**Table of mean nearest-neighbour distance and formation energy for crystals that contain scandium**

For 7 crystals that contain scandium, we report the mean nearest-neighbour distance and formation energy as obtained from calculations with PBEsol, run in GPAW.

| crystal | mean nearest-neighbour distance (Å) | formation energy (eV/atom) |
|---|---|---|
| ScNbPb2O6 (Amm2) | 2.02 | -2.3584 |
| Ca2Mg2ScHfGe4 (Amm2) | 2.72 | -0.5824 |
| LiSc2Pt (Heusler) | 2.83 | -0.7096 |
| YSc2N3 (P4/mmm) | 2.25 | -1.9386 |
| Sc2AlInN4 (Pmm2) | 2.17 | -1.2140 |
| ScNbSiGeTe8 (Cm) | 2.70 | -0.3827 |
| La2ScRuO6 (P4/mmm) | 2.14 | -2.7522 |

Looking at the formation energy and the mean nearest-neighbour distance side by side, the two tend to increase together: a higher formation energy mostly comes with a larger mean nearest-neighbour distance. Set against LiSc2Pt, ScNbSiGeTe8 breaks the pattern: with -0.3827 eV/atom its formation energy is higher than the -0.7096 eV/atom of LiSc2Pt, but with 2.70 Å its mean nearest-neighbour distance is smaller than the 2.83 Å of LiSc2Pt. Among the crystals listed, the highest formation energy belongs to ScNbSiGeTe8 (-0.3827 eV/atom) and the lowest formation energy to La2ScRuO6 (-2.7522 eV/atom).

Calculations of this kind do not show whether all of these crystals can actually be made, and some of them exist only on paper.